### Calculated density of states near the Fermi level and maximum atomic spin moment of point defects in crystals that contain titanium

Each of the 11 point defects in crystals that contain titanium in the table was calculated with r2SCAN using VASP, and the columns give their density of states near the Fermi level and maximum atomic spin moment. The atomic positions and cell shapes had already been relaxed with PBE before the present calculations.

```
crystal,crystal structure,defect,DOS within 0.4 eV of the Fermi level (states/eV per atom),max. spin moment of an atom (μB)
TiNbCo4,F-43m,"Ti vacancy, cell of 23 atoms",1.21,1.68
Ti4Cr2CN,P-3m1,"C vacancy, cell of 31 atoms",0.67,2.90
Ti4Al11Ni,P4mm,"Al vacancy (site 7 of 7), cell of 31 atoms",0.49,0.65
TiMoN2,P3m1,25% P,0.48,0.41
Ti4VCN4,R3m,25% O,0.44,1.98
TiVSi4,P2_1/m,"Cr-doped, cell of 24 atoms",0.37,2.25
HfTi2CN2,I4/mmm,"V-doped, cell of 30 atoms",0.34,1.70
Ti3TaSi8,C222,"Mn-doped, cell of 24 atoms",0.30,2.49
TiSe2,–,"V-doped, sheet, cell of 36 atoms",0.25,1.52
TiHClO,Pmm2,25% S,0.24,1.50
TiBr3,–,"16.7% Te, sheet",0.14,0.52
```

Of the crystals listed, the C vacancy in Ti4Cr2CN has the largest maximum atomic spin moment, 2.90 μB, and TiMoN2 with 25% P the smallest, 0.41 μB. The density of states near the Fermi level does not follow the maximum atomic spin moment in any recognisable way here.